## Calculated values of band gaps for a set of crystals of space group R-3m that contain oxygen

We ran PBE calculations in FLEUR MaX-R8.1 for 13 crystals of space group R-3m that contain oxygen, and the table shows the resulting band gaps. The structures used here were relaxed beforehand with PBEsol. Mean atomic masses are taken from the formulas and are not part of the calculated output.

| crystal | band gap (eV) | mean atomic mass (u) |
|---|---|---|
| Cd2SeO | 0.000 | 80 |
| KScO2 | 3.685 | 29 |
| Mn2SeO | 0.000 | 51 |
| Ga3InCd2O8 | 1.430 | 48 |
| TlAuO2 | 0.000 | 108 |
| Mn2TeO | 0.000 | 63 |
| NaTlO2 | 0.715 | 65 |
| ZrTiO4 | 1.583 | 34 |
| FeAgO2 | 0.000 | 49 |
| Ba2SrZr2Nb2O12 | 2.228 | 49 |
| InCu3O2 | 0.000 | 56 |
| ScAgO2 | 2.248 | 46 |
| KTlO2 | 1.033 | 69 |

On the whole, mean atomic mass and band gap move in opposite directions here: a higher mean atomic mass usually comes with a smaller band gap. One exception is KTlO2. Its mean atomic mass is higher than that of FeAgO2 (69 u against 49 u), yet its band gap is larger (1.033 eV against 0.000 eV). NaTlO2 and Mn2SeO also go against the tendency: NaTlO2 has the higher mean atomic mass of the two (65 u against 51 u), yet its band gap is larger (0.715 eV against 0.000 eV). The band gaps here come from PBE, which usually underestimates them compared with measurement.